For 10 crystals of space group P3m1 we calculated the mean nearest-neighbour distance and density with PBEsol, using VASP 6.6.1. The results are collected in the table below.

```
crystal      mean nearest-neighbour distance (Å)  density (g/cm³)
AlIn5Pt3                                  2.6940            10.48
Cd3Hg3Te5Se                               2.7748             6.85
ZrCrCN                                    2.1378             6.58
AlGaTlSb3                                 2.6933             5.88
Ga6PN5                                    1.9790             5.71
AlMoN2                                    1.9038             5.67
Zn5CoO6                                   1.9650             5.67
YAl2Ga3N6                                 1.9478             5.02
Al3Ga2InN6                                1.9249             5.02
Al3As2N                                   2.1772             3.69
```

The density spans a range from 3.69 g/cm³ for Al3As2N up to 10.48 g/cm³ for AlIn5Pt3. The table shows a positive tendency between density and mean nearest-neighbour distance. A higher density mostly comes with a larger mean nearest-neighbour distance.

AlMoN2 and Al3As2N go against this tendency. The density of AlMoN2 (5.67 g/cm³) is higher than that of Al3As2N (3.69 g/cm³), yet its mean nearest-neighbour distance (1.9038 Å) is smaller than the mean nearest-neighbour distance of Al3As2N (2.1772 Å). The 6 crystals that contain nitrogen have a mean density of 5.28 g/cm³. The others average 7.22 g/cm³.

Keep in mind that these calculations say nothing about whether every crystal listed can actually be made. Some are known only on paper.